## Density of states near the Fermi level and formation energy of crystals that contain lithium

In this section we compare 8 crystals that contain lithium. With PBEsol in Quantum ESPRESSO, we calculate their density of states near the Fermi level and formation energy, which the table lists. The mean atomic mass does not come from the calculations. It follows directly from the chemical formula.

```
crystal	DOS within 0.2 eV of the Fermi level (states/eV per atom)	formation energy (eV/atom)	mean atomic mass (u)
LiAg2F6 (P321)	0.4	-1.456	37
Li2CuN (P3m1)	0.1	-0.213	23
Li2PbAsP (P4mm)	0.4	-0.094	65
Li2Mg (cubic Laves)	0.5	-0.006	13
LiCdCu6 (P4/mmm)	0.3	0.034	63
Li3Ag3AsN (P3m1)	0.1	0.053	54
LiCu (CsCl type)	0.3	0.074	35
RbLi4La (P6/mmm)	0.9	0.227	42
```

The mean density of states near the Fermi level is 0.2 states/eV per atom for the 3 crystals that contain copper, compared with 0.5 states/eV per atom for the rest of the table. We find no clear connection between the formation energy and the density of states near the Fermi level of these crystals.